# Band gaps of crystals of space group C2

Values of band gaps for 8 crystals of space group C2. They were calculated in VASP with HSE06. The calculations use structures relaxed beforehand with r2SCAN. Unlike the other columns, the mean atomic mass is derived from the formula.

| crystal | band gap (eV) | mean atomic mass (u) |
|---|---|---|
| Ta3NbP4 | 0.0 | 95.0 |
| TaNb3P4 | 0.0 | 72.9 |
| AlIn3Cu2Au2Te8 | 0.8 | 119.6 |
| Si5Ge7 | 1.3 | 54.1 |
| Ga2In3P5 | 1.8 | 63.9 |
| Zn4SiSn3P8 | 1.9 | 55.8 |
| Al2Cu2TeS3 | 2.4 | 50.6 |
| SiC3 | 3.1 | 16.0 |

Mean band gap: 2.1 eV for the 3 crystals that contain silicon, 1.0 eV for the rest. The mean atomic mass mostly runs against the band gap. A larger band gap tends to mean a lower mean atomic mass. An example that breaks the trend is AlIn3Cu2Au2Te8, whose band gap of 0.8 eV is larger than the 0.0 eV of TaNb3P4, but whose mean atomic mass of 119.6 u is higher than the 72.9 u of TaNb3P4.